Crystals of space group P4/mmm and their calculated formation energy, volume per atom and density

The entries in the table are the formation energy, volume per atom and density of 8 crystals of space group P4/mmm, computed with MACE-MPA-0 in MACE. The mean atomic mass in the table is not a result of the calculations but follows directly from the chemical formula.

| crystal | mean atomic mass (u) | formation energy (eV/atom) | volume per atom (Å³) | density (g/cm³) |
|---|---|---|---|---|
| MnCdTe2 | 105.6 | -0.185 | 26.974 | 6.50 |
| Pt5SiSb | 160.7 | -0.444 | 16.407 | 16.27 |
| Al2CoRu | 53.5 | -0.631 | 12.662 | 7.02 |
| YMgNO | 35.8 | -2.122 | 12.730 | 4.67 |
| Lu2MgSnO6 | 58.9 | -2.484 | 12.225 | 8.00 |
| Ba2ZrRuO6 | 56.3 | -2.620 | 14.492 | 6.45 |
| SrHf3O6 | 71.9 | -2.899 | 13.936 | 8.57 |
| ZrTiO4 | 33.8 | -3.149 | 10.469 | 5.37 |

The largest volume per atom in the table belongs to MnCdTe2 (26.974 Å³), the smallest to ZrTiO4 (10.469 Å³). If the crystals are compared in pairs, the one with the higher mean atomic mass mostly has the larger volume per atom too.

Lu2MgSnO6 and YMgNO go against this trend. Lu2MgSnO6 has the higher mean atomic mass of the two (58.9 u against 35.8 u), yet its volume per atom, 12.225 Å³, is smaller than that of YMgNO, 12.730 Å³. Taking the 5 crystals that contain oxygen as one group and the rest as another, the mean volume per atom comes to 12.770 Å³ and 18.681 Å³.